Unnamed-code calculations with PBEsol supplied the Poisson's ratio and effective hole mass of the 9 crystals of space group R3m that contain tellurium tabulated below.

| crystal | Poisson's ratio | hole mass (mₑ) |
|---|---|---|
| Mg2Zn2Te3Se | 0.33 | 0.282 |
| Mg2ZnCd2Te5 | 0.34 | 0.245 |
| Mg2Zn5Te6S | 0.33 | 0.240 |
| Mg2Be2TeSe3 | 0.32 | 0.415 |
| MgCd4Te5 | 0.35 | 0.194 |
| MgPb3Te2Se2 | 0.28 | 0.145 |
| Zn2Cd3Te5 | 0.33 | 0.167 |
| Zn5Te4Se | 0.30 | 0.189 |
| Al4CdAs4Te | 0.29 | 0.318 |

No clear relation between effective hole mass and Poisson's ratio appears in this table. Of the crystals listed, MgCd4Te5 has the highest Poisson's ratio, 0.35, and MgPb3Te2Se2 the lowest, 0.28.